## Table of minimum direct gaps: crystals that contain indium

We calculated the minimum direct gaps of 14 crystals that contain indium with r2SCAN+D4 in VASP 6.6.1 and give the results in the table. Before these calculations, the structures had been relaxed with r2SCAN. The mean atomic mass needs no calculation of the crystal. It is fixed by the chemical formula.

| crystal | mean atomic mass (u) | minimum direct gap (eV) |
|---|---|---|
| InI (Cmcm) | 120.86 | 1.615 |
| AlGa6InSb8 (F-43m) | 95.89 | 0.358 |
| Al2InSb3 (I-4m2) | 89.01 | 1.234 |
| Ga2InAs2P (I-4m2) | 72.51 | 0.838 |
| GaIn5P6 (P3m1) | 69.14 | 0.834 |
| GaIn3P4 (R3m) | 67.26 | 0.897 |
| Ga2In3P5 (Imm2) | 63.88 | 1.313 |
| GaInP2 (P3m1) | 61.62 | 1.027 |
| In2O3 (C2/m) | 55.53 | 1.570 |
| GaInO3 (P6_3/mmc) | 46.51 | 2.407 |
| InGaZnO4 (R3m) | 44.85 | 1.721 |
| AlInCu2O4 (P2/m) | 41.61 | 1.512 |
| Al4Ga3InN8 (Cm) | 34.00 | 2.571 |
| LiInSi2O6 (C2/c) | 27.39 | 4.699 |

The largest minimum direct gap in the set belongs to LiInSi2O6 at 4.699 eV, the smallest to AlGa6InSb8 at 0.358 eV. Crystals with a higher mean atomic mass mostly have a smaller minimum direct gap, though not in every case.

One case against the tendency: InI has a mean atomic mass of 120.86 u and GaIn3P4 one of 67.26 u, but the minimum direct gap of InI (1.615 eV) is larger than that of GaIn3P4 (0.897 eV). Taking only the 5 crystals that contain oxygen, the mean minimum direct gap comes to 2.382 eV, against 1.187 eV for the remaining ones.

A calculation of this type cannot show that a crystal can be made. Several of the crystals here are so far only on paper.